The values in the following table, the change in volume per atom and distance to the site's neighbours of 17 point defects in crystals that contain sulfur, were obtained from PBEsol calculations in VASP.

| crystal | crystal structure | defect | change in volume (%) | mean distance to neighbours (Å) |
|---|---|---|---|---|
| Cd3HgSeS3 | R3m | Ga-doped, cell of 32 atoms | -0.565 | 2.38 |
| MgHgS2 | R3m | 12.5% N, +1.5% biaxial strain in the (0001) plane | -3.382 | 2.12 |
| GaInS3 | R32 | Cd-doped, cell of 30 atoms | 0.000 | 2.64 |
| CdHg4S5 | Imm2 | 20% As | 1.475 | 2.58 |
| In2CS | R3m | 25% Hg | 1.425 | 2.22 |
| ZnS | wurtzite | 5.56% Au | 0.626 | 2.43 |
| ZnIn2S4 | I4_1/amd | Li-doped, cell of 28 atoms | 0.458 | 2.42 |
| AgGaS2 | I-42d | I-doped, cell of 32 atoms | 3.896 | 2.83 |
| Co3S4 | Fd-3m | 8.33% Al | 2.791 | 2.26 |
| VCu3S4 | I-42m | Mo-doped, cell of 32 atoms | 0.659 | 2.24 |
| Zn2CdTeS2 | P3m1 | P-doped, cell of 36 atoms | -0.790 | 2.41 |
| Cs2S3 | Cmc2_1 | 16.7% As | 5.017 | 2.19 |
| CuSbS2 | Pnma | Se-doped, cell of 32 atoms | 0.872 | 2.49 |
| YTlS2 | R-3m | 25% Sn | -0.247 | 2.70 |
| MgAl2Se2S2 | I4_1md | 25% Cl | 1.778 | 2.67 |
| Zn5CdSe3S3 | P3m1 | P-doped, cell of 36 atoms | -0.067 | 2.30 |
| CdS | I4/mmm | Ga-doped, +3% biaxial strain in the (001) plane, cell of 32 atoms | -0.566 | 2.58 |

Of the crystals in the table, I-doped AgGaS2 has the largest distance to the site's neighbours, at 2.83 Å, while MgHgS2 with 12.5% N has the smallest, at 2.12 Å. In this table, the change in volume per atom and the distance to the site's neighbours show no clear relation to each other.